We consider 10 crystals of space group P4/mmm that contain sulfur. Their linear thermal expansion coefficient at 300 K and band gap, given in the table, are results of PBEsol calculations carried out in Quantum ESPRESSO.

```
crystal,linear thermal expansion at 300 K (×10⁻⁶/K),band gap (eV)
La2PS,9.2,0.0
Y2PS,9.6,0.0
La2SeS,10.5,0.0
Y2SeS,12.4,0.0
YScS2,12.6,0.0
Sc2SeS,14.3,0.0
YPbS2,15.9,0.0
CaMgS2,17.9,2.1
Ba2TeS,19.4,1.5
Li4SeS,23.0,2.8
```

On the whole, crystals with a larger linear thermal expansion coefficient at 300 K also have a larger band gap. The tendency does not hold in every case. Compare Ba2TeS and CaMgS2: the former has the larger linear thermal expansion coefficient at 300 K (19.4 ×10⁻⁶/K against 17.9 ×10⁻⁶/K), but its band gap is smaller (1.5 eV against 2.1 eV).